Point defects in crystals that contain tantalum: density of states near the Fermi level and substitution energy

The table lists density of states near the Fermi level and substitution energy for 10 point defects in crystals that contain tantalum, calculated with PBE in CP2K 2026.2.

| crystal | crystal structure | defect | DOS within 0.4 eV of the Fermi level (states/eV per atom) | substitution energy (eV) |
|---|---|---|---|---|
| Ta | bcc | W-doped, cell of 32 atoms | 1.2 | −0.20 |
| Ta2Si | antifluorite | P-doped, cell of 24 atoms | 0.7 | −0.63 |
| HfTaC2 | R-3m | Cl-doped, cell of 28 atoms | 0.2 | 2.38 |
| TaNb2P3 | P-6m2 | Hf-doped, cell of 24 atoms | 0.3 | −0.15 |
| ZrTa2WC4 | Cmmm | Mo-doped, cell of 32 atoms | 0.3 | −0.05 |
| TaC | rock salt | B-doped, cell of 32 atoms | 0.3 | 0.21 |
| Hf3TaC4 | R-3m | Cl-doped, cell of 32 atoms | 0.2 | 1.76 |
| TaNbAl6 | P4/mmm | Hg-doped, cell of 32 atoms | 0.2 | 1.54 |
| TaP | WC type | W-doped, cell of 36 atoms | 0.2 | 0.90 |
| HfTaNbC3 | P3m1 | Na-doped, cell of 24 atoms | 0.3 | 5.24 |

Crystals with a higher substitution energy mostly have a lower density of states near the Fermi level. Compare Na-doped HfTaNbC3 with W-doped TaP: substitution energy 5.24 eV and 0.90 eV, density of states near the Fermi level 0.3 states/eV per atom and 0.2 states/eV per atom. Here the higher substitution energy comes with the higher density of states near the Fermi level. The substitution energy ranges from −0.63 eV for P-doped Ta2Si to 5.24 eV for Na-doped HfTaNbC3.

These are neutral defects, and their energies use the pure elements as the source and sink of atoms.